Crystals of space group P2_1/c that contain sulfur: calculated lattice parameter c and band gap

For 10 crystals of space group P2_1/c that contain sulfur, we calculated the lattice parameter c and band gap with PBEsol, using the unnamed code, and collect the results in the following table.

```
crystal,c (Å),band gap (eV)
FeAsS,5.6779,0.8
SrSnS2,5.9309,1.1
RuAsS,5.9319,1.0
OsAsS,5.9663,1.2
BaSnS2,6.2053,1.6
HfS2,6.2607,0.7
ZrS2,6.3027,0.5
HfVS4,6.3226,0.0
TaInSe2S2,6.3760,0.0
Li2SO4,8.2698,6.1
```

No clear trend links the lattice parameter c to the band gap in this table. The largest lattice parameter c in the table belongs to Li2SO4, with 8.2698 Å, and the smallest lattice parameter c to FeAsS, with 5.6779 Å. Calculated with PBEsol, band gaps usually come out smaller than in measurement.